### Lattice parameter c, mean nearest-neighbour distance and density of states near the Fermi level of crystals with the wurtzite structure: calculated values

For 15 crystals with the wurtzite structure, the lattice parameter c, mean nearest-neighbour distance and density of states near the Fermi level were calculated with GPAW 26.7.0 at the PBE level. The results are given in the table.

```
crystal   c (Å)  mean nearest-neighbour distance (Å)  DOS within 0.2 eV of the Fermi level (states/eV per atom)
NbN      5.9955                                1.979                                                        0.3
SiPb     7.2639                                2.708                                                        0.1
VN       5.4914                                1.872                                                        0.5
GePb     7.4528                                2.776                                                        0.2
PdO      6.6488                                1.980                                                        0.6
CuSe     6.6459                                2.383                                                        0.8
WC       5.9931                                1.985                                                        0.2
GaSi     7.2335                                2.418                                                        0.4
PdS      6.8956                                2.351                                                        0.9
WN       6.4436                                2.001                                                        0.7
CdAs     8.0169                                2.610                                                        0.5
InSi     7.7078                                2.589                                                        0.5
WAs      8.8523                                2.555                                                        1.0
NiSe     6.5381                                2.314                                                        1.1
HfN      5.6761                                2.130                                                        0.7
```

A larger mean nearest-neighbour distance is, in most cases, accompanied by a larger lattice parameter c. A departure from this tendency is seen for SiPb and WAs. Although the mean nearest-neighbour distance of SiPb (2.708 Å) is larger than that of WAs (2.555 Å), its lattice parameter c is smaller, at 7.2639 Å against 8.8523 Å. Of all entries, GePb has the largest mean nearest-neighbour distance and VN the smallest, with 2.776 Å and 1.872 Å respectively.